Listed here are 14 crystals that contain indium with their density and maximum zone-centre phonon frequency without LO shift, all calculated with PET-OMAD-S using UPET.

| crystal | density (g/cm³) | max. phonon at Γ, no LO shift (cm⁻¹) |
|---|---|---|
| In3As2P (Imm2) | 5.33 | 309.06 |
| AlIn2As2P (P3m1) | 4.75 | 350.04 |
| In7BAs8 (Pmm2) | 5.62 | 534.81 |
| In3Cu2 (P-3m1) | 8.28 | 166.04 |
| Ga3InB2P6 (P-4m2) | 4.17 | 637.73 |
| Al2In6AsP7 (P3m1) | 4.40 | 422.98 |
| GaInTe2 (I4/mcm) | 6.42 | 211.74 |
| AlIn5As2P4 (Cm) | 4.77 | 392.35 |
| InAs (rock salt) | 6.97 | 124.95 |
| In2Cu3Ge (Amm2) | 8.38 | 179.94 |
| AlGa2InP4 (I-42m) | 3.93 | 434.97 |
| InTlTeSe (Ima2) | 7.40 | 211.08 |
| ZrIn2S2N2 (P-6m2) | 5.60 | 620.32 |
| Ga5In2Sb5P2 (Cm) | 5.43 | 321.91 |

Of the crystals listed, Ga3InB2P6 has the highest maximum zone-centre phonon frequency without LO shift (637.73 cm⁻¹) and InAs the lowest maximum zone-centre phonon frequency without LO shift (124.95 cm⁻¹). Where the density is higher, the maximum zone-centre phonon frequency without LO shift is generally lower. One departure from the tendency involves In7BAs8 and AlIn2As2P. Although In7BAs8 has the higher density of the two, at 5.62 g/cm³ against 4.75 g/cm³, its maximum zone-centre phonon frequency without LO shift of 534.81 cm⁻¹ is higher than the 350.04 cm⁻¹ of AlIn2As2P.